Degree of spin polarisation near the Fermi level, net spin moment per atom and density of states near the Fermi level, crystals that contain sulfur

For 8 crystals that contain sulfur, degree of spin polarisation near the Fermi level, net spin moment per atom and density of states near the Fermi level as calculated with r2SCAN using the unnamed plane-wave code. Structures were relaxed beforehand with PBE. Unlike the other columns, mean atomic mass follows directly from the formula.

```
crystal             degree of spin polarisation (%)  net moment per atom (μB)  DOS within 0.2 eV of the Fermi level (states/eV per atom)  mean atomic mass (u)
Zr2TiS6 (Immm)                                58.89                       0.0                                                       0.32                    47
BaVS3 (P6_3/mmc)                              90.64                       0.2                                                       0.45                    57
Mg2ZrVS6 (R3)                                 99.93                       0.1                                                       0.39                    38
Ba2MnHgS4 (P4/mmm)                            70.30                       0.5                                                       0.21                    82
FeCuSO (P3m1)                                 46.82                       1.1                                                       0.49                    42
KGdRu2S6 (P4/mmm)                              5.34                       0.8                                                       0.74                    59
La2NiS4 (I4/mmm)                              48.03                       0.2                                                       0.59                    66
Mn3TeS2 (P3m1)                                40.87                       2.5                                                       0.16                    59
```

Mostly, a crystal with a higher degree of spin polarisation near the Fermi level has a smaller net spin moment per atom. BaVS3 and Zr2TiS6 go against this. BaVS3 has the higher degree of spin polarisation near the Fermi level (90.64 % against 58.89 %) but a larger net spin moment per atom (0.2 μB against 0.0 μB). Mg2ZrVS6 has the highest degree of spin polarisation near the Fermi level (99.93 %), and KGdRu2S6 has the lowest degree of spin polarisation near the Fermi level (5.34 %).